For 16 crystals of four elements I ran MACE-MPA-0 calculations in MACE. The table shows the resulting shear modulus, elastic constant C33, elastic constant C11 and formation energy.

| crystal | structure | shear modulus (GPa) | C33 (GPa) | C11 (GPa) | formation energy (eV/atom) |
|---|---|---|---|---|---|
| Ba3Zr2TiO9 | P4/mmm | 89.92 | 283.9 | 281.5 | -3.314 |
| Mn2GaCo4Sn | R-3m | 79.85 | 335.0 | 310.3 | -0.181 |
| Y2ScAlO6 | P-6m2 | 65.63 | 227.1 | 213.2 | -3.524 |
| La2MgHfO6 | R3 | 63.99 | 112.7 | 245.7 | -3.507 |
| Zr2Ti2SiGe | P4mm | 52.74 | 278.1 | 144.9 | -0.483 |
| Mn2AlGaGe2 | P4mm | 52.26 | 233.9 | 156.0 | -0.195 |
| Ga2In3AsN4 | R3m | 41.24 | 173.6 | 158.1 | -0.027 |
| Zr2HfSi3C6 | P31m | 39.78 | 236.3 | 233.0 | 0.008 |
| Ti2Cu3RuW2 | I4mm | 35.22 | 251.9 | 295.8 | 0.013 |
| AlGaIn2As4 | P-42m | 25.37 | 82.2 | 75.9 | -0.311 |
| TiGe2SnO6 | R3m | 23.25 | 101.4 | 172.2 | -1.906 |
| SrRuSO2 | P4/mmm | 23.23 | 77.8 | 173.8 | -1.313 |
| BeCdSn2As4 | I-42m | 22.03 | 71.4 | 80.2 | -0.142 |
| Al2AsPO8 | I-4 | 21.40 | 55.0 | 45.0 | -2.498 |
| Ca2MgZn2O5 | R3m | 19.85 | 169.8 | 134.5 | -2.262 |
| InCu2Au2Bi | I4mm | 18.80 | 104.4 | 95.1 | -0.049 |

I get the highest elastic constant C11 for Mn2GaCo4Sn, 310.3 GPa, and the lowest elastic constant C11 for Al2AsPO8, 45.0 GPa. As a rough trend, the entries with a higher elastic constant C11 also have a higher elastic constant C33. It doesn't hold for every pair. For La2MgHfO6 I get an elastic constant C11 of 245.7 GPa and an elastic constant C33 of 112.7 GPa, for Zr2Ti2SiGe an elastic constant C11 of 144.9 GPa and an elastic constant C33 of 278.1 GPa, so La2MgHfO6 has the higher elastic constant C11 but its elastic constant C33 is lower. Likewise, SrRuSO2 has a higher elastic constant C11 than Ca2MgZn2O5 (173.8 GPa compared with 134.5 GPa), and still its elastic constant C33 is lower, at 77.8 GPa compared with 169.8 GPa.